## Computed volume per atom and density of crystals of space group Pmma that contain silver

Below are 10 crystals of space group Pmma that contain silver. Their volume per atom and density come from calculations with r2SCAN, run in VASP. The mean atomic mass is not a calculated result. It follows directly from the formula of each crystal.

```
crystal   volume per atom (Å³)  mean atomic mass (u)  density (g/cm³)
AgHgSI                    29.9                116.86            6.496
AgHgSCl                   25.6                 93.99            6.085
Ag3AuSn4                  23.1                124.43            8.938
InAg                      20.4                111.34            9.053
InAg3O2                   18.2                 78.40            7.168
NbAg                      17.4                100.39            9.604
AlAg                      16.4                 67.43            6.833
AgW                       16.4                145.86           14.783
AgMo                      16.3                101.91           10.401
CuAg                      14.5                 85.71            9.837
```

Of all the crystals here, AgHgSI has the largest volume per atom, with 29.9 Å³. The smallest volume per atom is found for CuAg, with 14.5 Å³. The density and the volume per atom tend to move in opposite directions. A crystal with a higher density usually has a smaller volume per atom. InAg and AlAg go against this tendency. InAg has the higher density of the two (9.053 g/cm³ and 6.833 g/cm³), but its volume per atom of 20.4 Å³ is larger than that of AlAg, which is 16.4 Å³. Why is InAg denser than AlAg when its volume per atom is larger? Its atoms are heavier on average, with 111.34 u against 67.43 u. Density equals mean atomic mass divided by volume per atom, and here the mass wins. AgW and CuAg also go against the tendency. With 14.783 g/cm³, the density of AgW is higher than the 9.837 g/cm³ of CuAg. Its volume per atom, however, is larger, at 16.4 Å³ compared with 14.5 Å³. At first sight it is odd that AgW is denser than CuAg, since it has the larger volume per atom. The mean atomic mass explains it. It is 145.86 u for AgW and 85.71 u for CuAg. Because density is mass over volume, this difference outweighs the larger volume.